# Electron affinity, ionisation energy and band gap for a set of sheets that contain chlorine

Table contents: electron affinity, ionisation energy and band gap of 6 sheets that contain chlorine, from WC calculations performed with Quantum ESPRESSO 7.5. Crystal structures were relaxed beforehand with PBEsol.

| crystal | electron affinity (eV) | ionisation energy (eV) | band gap (eV) |
|---|---|---|---|
| CrCl3 | 4.70 | 6.49 | 1.781 |
| CdGeCl6 | 5.00 | 7.66 | 2.651 |
| BiCl3 | 4.34 | 7.69 | 3.355 |
| GaCl3 | 3.93 | 7.88 | 3.945 |
| ScCl3 | 4.17 | 8.13 | 3.957 |
| YCl3 | 3.28 | 8.34 | 5.055 |

The largest band gap is found for YCl3, the smallest band gap for CrCl3. Ionisation energy and band gap place the crystals in an identical order.